**Table of gap between filled and empty levels and substitution energy for point defects in crystals that contain tantalum**

This table contains gap between filled and empty levels and substitution energy of 13 point defects in crystals that contain tantalum, computed at the PBEsol level with VASP 6.6.1.

| crystal | crystal structure | defect | gap between filled and empty levels (eV) | substitution energy (eV) |
|---|---|---|---|---|
| TaFePb2O6 | Fm-3m | Zr-doped, cell of 40 atoms | 0.0 | -6.61 |
| TaNb2VN4 | Pmm2 | Hf-doped, cell of 32 atoms | 0.0 | -0.33 |
| TaP | I4_1md | Nb-doped, cell of 36 atoms | 0.0 | -0.18 |
| TaCu3S4 | P-43m | Co-doped, cell of 32 atoms | 0.3 | 0.69 |
| LaYTa2O8 | C2 | Zr-doped, cell of 24 atoms | 0.0 | 1.22 |
| Ta2O5 | Pbam | Ti-doped, cell of 28 atoms | 0.0 | 1.78 |
| MgTa2O6 | P4_2/mnm | Ti-doped, cell of 36 atoms | 0.0 | 1.93 |
| K2TaNbO6 | P4/mmm | Mo-doped, cell of 40 atoms | 0.0 | 3.31 |
| ScTaO4 | I4_1md | W-doped, cell of 36 atoms | 0.0 | 3.52 |
| YTaO4 | C2/c | Mo-doped, cell of 24 atoms | 0.2 | 3.65 |
| ScTaSi2O8 | I-4m2 | Ge-doped, cell of 36 atoms | 3.6 | 3.75 |
| TaPO5 | C2/c | As-doped, cell of 28 atoms | 3.6 | 4.14 |
| TaNbO5 | Pmc2_1 | N-doped, cell of 28 atoms | 0.7 | 4.41 |

At the top of the range in substitution energy stands N-doped TaNbO5 with 4.41 eV. At the bottom stands Zr-doped TaFePb2O6 with -6.61 eV. Where the substitution energy is higher, the gap between filled and empty levels is usually larger too. An exception is seen for W-doped ScTaO4 and Co-doped TaCu3S4: W-doped ScTaO4 has the higher substitution energy of the two (3.52 eV against 0.69 eV), yet its gap between filled and empty levels is smaller (0.0 eV against 0.3 eV).